I calculated the band gap and effective hole mass of 7 crystals that contain zinc with GLLB-SC in GPAW, and the table below lists the results. Before these runs, the structures were relaxed with r2SCAN.

```
crystal       structure  band gap (eV)  hole mass (mₑ)
ZnCdHgS3             C2            1.6           0.751
Mg2ZnCdSe2S2         Cm            1.6           0.672
ZnF2             P6_222            8.3           2.238
CaZn3O4           I-42m            3.5           1.486
ZnCd3HgSe5           Cm            0.9           0.186
MgZnTeSe           P3m1            1.2           0.451
Zn4TeSe2S         I-42m            2.3           0.344
```

Of all rows, ZnF2 shows the largest effective hole mass, at 2.238 mₑ. The smallest effective hole mass belongs to ZnCd3HgSe5, at 0.186 mₑ. Where the band gap is larger, the effective hole mass is usually larger too. The rule is not strict. Zn4TeSe2S and ZnCdHgS3 do not fit the trend: band gap 2.3 eV against 1.6 eV, yet effective hole mass 0.344 mₑ against 0.751 mₑ, so the effective hole mass of Zn4TeSe2S is smaller.

I should keep in mind that some of these crystals are only hypothetical. The calculations say nothing about whether they can be made.